# Results for crystals of space group Amm2: effective hole mass and density

This table collects calculated values of effective hole mass and density for 10 crystals of space group Amm2. The calculations used LAK as implemented in VASP.

```
crystal,hole mass (mₑ),density (g/cm³)
SnPbBi2Cl2O4,2.1,7.241
KScZr2O6,1.9,4.170
KYZr2O6,1.7,4.675
KYHf2O6,1.6,6.951
Li5PS4Cl2,1.6,1.972
GeSnO3,1.5,5.863
KYTi2O6,1.3,4.427
PbZrO3,0.7,7.604
Be3CdSeS3,0.6,3.561
Zn3CdSeS3,0.5,4.436
```

In these data, the effective hole mass and the density appear unrelated. The density climbs steadily in the series KYTi2O6 4.427 g/cm³, KYZr2O6 4.675 g/cm³, KYHf2O6 6.951 g/cm³, in which one element descends its group.